Crystals of two elements: densities of states near the Fermi level

We calculated the densities of states near the Fermi level of 9 crystals of two elements. The method was revPBE, and the program was PySCF. Before these calculations, all structures had been relaxed with PBEsol. The mean atomic mass is not a calculated result. It follows directly from the chemical formula.

| crystal | structure | DOS within 0.2 eV of the Fermi level (states/eV per atom) | mean atomic mass (u) |
|---|---|---|---|
| Re3W | Pmma | 0.8 | 185.6 |
| Cs3Bi2 | C2/c | 1.2 | 163.3 |
| Pt2Ge | P6_3/mmc | 0.5 | 154.3 |
| Pt2Sn3 | P6_3/mmc | 0.3 | 149.3 |
| WMo3 | Pmma | 0.6 | 117.9 |
| Pd3Sn | Pmmn | 0.4 | 109.5 |
| WP2 | Cmc2_1 | 0.2 | 81.9 |
| LaAl2 | cubic Laves | 0.6 | 64.3 |
| ScN | rock salt | 0.0 | 29.5 |

The density of states near the Fermi level of Cs3Bi2 is the highest in this set, at 1.2 states/eV per atom. At the other end, ScN has a density of states near the Fermi level of 0.0 states/eV per atom. In this table, density of states near the Fermi level and mean atomic mass mostly rise together. A few crystals may depart from this. An example against the trend is LaAl2. Its density of states near the Fermi level of 0.6 states/eV per atom exceeds the 0.3 states/eV per atom of Pt2Sn3. Its mean atomic mass of 64.3 u is nonetheless lower than that of Pt2Sn3, which is 149.3 u.